**Minimum direct gap, ionisation energy and surface energy of films that contain magnesium**

Here we list 13 films that contain magnesium together with their minimum direct gap, ionisation energy and surface energy. The values are results of HSE06 calculations that we run in the unnamed code.

```
crystal             crystal structure    film  minimum direct gap (eV)  ionisation energy (eV)  surface energy (J/m²)
MgHgTe2(110)                    I-42d   9.1 Å                    2.204                     5.9                  0.224
Mg2Zn3TeSe4(11-20)                R3m   8.2 Å                    2.955                     6.3                  0.305
BaMgF4(010)                    Cmc2_1  21.9 Å                    8.599                     9.4                  0.315
BaMg2As2(11-20)                 P-3m1  11.2 Å                    1.764                     4.3                  0.717
SrMg2As2(11-20)                 P-3m1  17.6 Å                    1.951                     4.6                  0.827
MgZn2P2(11-20)                  P-3m1   9.8 Å                    1.404                     5.0                  0.840
Mg6Se5S(010)                     C2/m   5.7 Å                    1.080                     5.1                  0.869
Mg2AlAgS4(100)                  I-42m   8.5 Å                    2.618                     6.9                  0.871
MgNiO3(0001)                      R-3  13.5 Å                    2.789                     8.1                  0.887
Mg2C(111)                antifluorite  18.8 Å                    1.506                     3.3                  0.952
Mg2InCuS4(100)                  I-42m  14.0 Å                    2.474                     5.8                  1.140
MgGeO3(10-11)                     R-3   4.1 Å                    4.726                     6.4                  1.215
MgTiO3(11-20)                     R3c   5.1 Å                    5.054                     7.7                  1.278
```

We find no clear link between minimum direct gap and surface energy in these data. The 3 crystals that contain oxygen have a mean surface energy of 1.127 J/m², the others one of 0.706 J/m².